**Films with (11-20) faces compared by ionisation energy, minimum direct gap and electron affinity**

We report here the ionisation energy, minimum direct gap and electron affinity of 13 films with (11-20) faces. Each value comes from an HSE06@PBE calculation run in GPAW. Structural relaxation had been done separately, with PBEsol, prior to the calculations reported here.

```
crystal	crystal structure	film	ionisation energy (eV)	minimum direct gap (eV)	electron affinity (eV)
AlIn2Sb3(11-20)	P3m1	6.8 Å	4.98	0.97	4.41
Ga2In2Sb3P(11-20)	–	9 Å, P at the surface	5.24	1.60	3.67
NaSbTeSe(11-20)	R3m	6.3 Å	4.87	1.09	3.77
Al4Ga2Sb3P3(11-20)	–	9 Å, P at the surface	5.34	1.21	4.13
LiAlS2(11-20)	P3m1	11.3 Å	6.78	3.53	3.27
Al2SbP(11-20)	P3m1	6.1 Å	5.42	1.43	4.34
TlBiTe2(11-20)	R-3m	9.0 Å	4.68	1.32	3.67
ZnCd3Se4(11-20)	P3m1	4.2 Å	6.54	3.12	3.42
SnPbSe2(11-20)	R-3m	8.5 Å	4.79	1.27	3.55
AlBN2(11-20)	P3m1	10.0 Å	5.89	3.85	2.09
ZnCdTe2(11-20)	R3m	8.9 Å	5.69	2.36	3.33
Ge2TeS(11-20)	R3m	6.0 Å	5.01	1.09	3.99
MgZnCd2S4(11-20)	P3m1	4.0 Å	7.07	3.82	3.25
```

Of all entries, AlBN2(11-20) shows the smallest electron affinity, 2.09 eV, and AlIn2Sb3(11-20) the largest, 4.41 eV. When the crystals are compared pairwise, the one with the larger minimum direct gap mostly has the smaller electron affinity.

An exception is found in Al2SbP(11-20) and NaSbTeSe(11-20). The minimum direct gap is 1.43 eV for Al2SbP(11-20) and 1.09 eV for NaSbTeSe(11-20), so Al2SbP(11-20) has the larger minimum direct gap, while its electron affinity, 4.34 eV, is larger than that of NaSbTeSe(11-20), 3.77 eV. If the table is split into the 5 crystals that contain antimony and the remainder, the mean electron affinity is 4.06 eV in the first group and 3.32 eV in the second. AlBN2(11-20) and MgZnCd2S4(11-20) have nearly the same minimum direct gap (3.85 eV and 3.82 eV), but their electron affinity differs clearly: 2.09 eV against 3.25 eV.